**Crystals of space group P3m1: minimum direct gap and mean nearest-neighbour distance**

The minimum direct gap and mean nearest-neighbour distance of 7 crystals of space group P3m1 were calculated with r2SCAN+D3(BJ), using GPAW, and are collected in the table. The mean atomic mass is not a calculated result. It follows from the formula.

| crystal | minimum direct gap (eV) | mean nearest-neighbour distance (Å) | mean atomic mass (u) |
|---|---|---|---|
| LaAlTe3 | 0.8 | 2.810 | 109.74 |
| W2TeSeS2 | 1.4 | 2.484 | 106.40 |
| CuBiPCl | 1.2 | 2.594 | 84.74 |
| Ga8Te3Se5 | 0.9 | 2.482 | 83.46 |
| In3AsP2 | 0.7 | 2.556 | 80.22 |
| Ga3AsP2 | 1.8 | 2.374 | 57.67 |
| Al3AsP2 | 2.9 | 2.376 | 36.30 |

Where the mean nearest-neighbour distance is larger, the mean atomic mass is mostly higher too. CuBiPCl and W2TeSeS2 go against this: CuBiPCl has the larger mean nearest-neighbour distance (2.594 Å against 2.484 Å), yet its mean atomic mass is lower (84.74 u against 106.40 u).

No monotonic trend in the mean nearest-neighbour distance appears down the group in Al3AsP2 2.376 Å, Ga3AsP2 2.374 Å, In3AsP2 2.556 Å. Of all the entries, LaAlTe3 has the largest mean nearest-neighbour distance, at 2.810 Å. The smallest is that of Ga3AsP2, at 2.374 Å.